The table below lists the ionisation energy, electron affinity and band gap of 7 films with (110) faces, all calculated with rVV10 in Quantum ESPRESSO 7.5. The calculations start from structures that had already been relaxed with PBEsol.

| crystal | crystal structure | film | ionisation energy (eV) | electron affinity (eV) | band gap (eV) |
|---|---|---|---|---|---|
| Mg3BrF5(110) | – | 10 Å, Br at the surface | 4.93 | 4.1 | 0.797 |
| Al2AsP(110) | – | 8 Å, P at the surface | 5.63 | 4.4 | 1.232 |
| MgF2(110) | – | 10 Å, F at the surface | 8.89 | 3.2 | 5.651 |
| GaSb(110) | zinc blende | 17.3 Å | 4.54 | 4.2 | 0.343 |
| SiC(110) | zinc blende | 6.2 Å, H-capped | 5.32 | 2.7 | 2.603 |
| Al2SbAs(110) | – | 8 Å, Sb at the surface | 4.79 | 4.3 | 0.482 |
| AlAs(110) | – | 8 Å, As at the surface | 5.45 | 4.3 | 1.132 |

On the whole, the ionisation energy goes up with the band gap: where the band gap is larger, the ionisation energy tends to be higher too. SiC(110) and Al2AsP(110) go against this. Although SiC(110) has the larger band gap of the two, 2.603 eV against 1.232 eV, its ionisation energy is lower, 5.32 eV against 5.63 eV. The largest band gap belongs to MgF2(110) (5.651 eV). The smallest band gap belongs to GaSb(110) (0.343 eV).